This table gives the distance to the site's neighbours, change in volume per atom and maximum gap near the Fermi level of 16 zinc-doped crystals, as obtained from r2SCAN calculations carried out in the unnamed code.

```json
[
  {"crystal": "LiSiBO4", "crystal structure": "I-4", "defect": "Zn-doped, cell of 35 atoms", "mean distance to neighbours (Å)": 1.86, "change in volume (%)": 5.752, "max. gap near the Fermi level (eV)": 6.14},
  {"crystal": "ScAl2InO6", "crystal structure": "R3", "defect": "Zn-doped, cell of 40 atoms", "mean distance to neighbours (Å)": 2.06, "change in volume (%)": 1.955, "max. gap near the Fermi level (eV)": 3.91},
  {"crystal": "SrTe", "crystal structure": "rock salt", "defect": "Zn-doped, cell of 32 atoms", "mean distance to neighbours (Å)": 3.16, "change in volume (%)": -0.119, "max. gap near the Fermi level (eV)": 2.03},
  {"crystal": "GaCuSiSe4", "crystal structure": "I-4", "defect": "Zn-doped, cell of 35 atoms", "mean distance to neighbours (Å)": 2.45, "change in volume (%)": 0.081, "max. gap near the Fermi level (eV)": 1.96},
  {"crystal": "Al5As2P3", "crystal structure": "I-4m2", "defect": "Zn-doped, cell of 50 atoms", "mean distance to neighbours (Å)": 2.44, "change in volume (%)": -0.053, "max. gap near the Fermi level (eV)": 1.67},
  {"crystal": "AlCuSe2", "crystal structure": "I-42d", "defect": "Zn-doped, cell of 40 atoms", "mean distance to neighbours (Å)": 2.49, "change in volume (%)": 1.675, "max. gap near the Fermi level (eV)": 1.34},
  {"crystal": "Ga4In2As3P3", "crystal structure": "P1", "defect": "Zn-doped, cell of 36 atoms", "mean distance to neighbours (Å)": 2.43, "change in volume (%)": -1.489, "max. gap near the Fermi level (eV)": 1.18},
  {"crystal": "GaAgSe2", "crystal structure": "I-42d", "defect": "Zn-doped, cell of 40 atoms", "mean distance to neighbours (Å)": 2.44, "change in volume (%)": -0.298, "max. gap near the Fermi level (eV)": 0.87},
  {"crystal": "InAgO2", "crystal structure": "R-3m", "defect": "Zn-doped, cell of 28 atoms", "mean distance to neighbours (Å)": 2.13, "change in volume (%)": -2.484, "max. gap near the Fermi level (eV)": 0.83},
  {"crystal": "CdTe", "crystal structure": "P3_121", "defect": "Zn-doped, cell of 24 atoms", "mean distance to neighbours (Å)": 2.72, "change in volume (%)": -1.585, "max. gap near the Fermi level (eV)": 0.62},
  {"crystal": "Ga3InCu4O8", "crystal structure": "P2/m", "defect": "Zn-doped, cell of 32 atoms", "mean distance to neighbours (Å)": 1.92, "change in volume (%)": 1.276, "max. gap near the Fermi level (eV)": 0.61},
  {"crystal": "Ga5InAs6", "crystal structure": "P3m1", "defect": "Zn-doped, cell of 48 atoms", "mean distance to neighbours (Å)": 2.45, "change in volume (%)": -0.319, "max. gap near the Fermi level (eV)": 0.57},
  {"crystal": "GaAgO2", "crystal structure": "Pna2_1", "defect": "Zn-doped, cell of 32 atoms", "mean distance to neighbours (Å)": 1.95, "change in volume (%)": -0.526, "max. gap near the Fermi level (eV)": 0.53},
  {"crystal": "MgAg2SnTe4", "crystal structure": "I-42m", "defect": "Zn-doped, cell of 40 atoms", "mean distance to neighbours (Å)": 2.69, "change in volume (%)": -0.904, "max. gap near the Fermi level (eV)": 0.31},
  {"crystal": "CuAgHgSiSe4", "crystal structure": "I-4", "defect": "Zn-doped, cell of 32 atoms", "mean distance to neighbours (Å)": 2.55, "change in volume (%)": -1.494, "max. gap near the Fermi level (eV)": 0.29},
  {"crystal": "GaInAs2", "crystal structure": "P3m1", "defect": "Zn-doped, cell of 32 atoms", "mean distance to neighbours (Å)": 2.44, "change in volume (%)": -1.847, "max. gap near the Fermi level (eV)": 0.23}
]
```

Looking down the table, one sees that the maximum gap near the Fermi level mostly follows the change in volume per atom: crystals with a larger change in volume per atom usually have a larger maximum gap near the Fermi level. The trend does not hold for Zn-doped MgAg2SnTe4 and Zn-doped InAgO2. Although Zn-doped MgAg2SnTe4 has the larger change in volume per atom of the two (-0.904 % against -2.484 %), its maximum gap near the Fermi level is smaller than that of Zn-doped InAgO2 (0.31 eV against 0.83 eV). For the 3 crystals that contain silicon, the mean maximum gap near the Fermi level comes to 2.80 eV. The other crystals give a mean of 1.13 eV.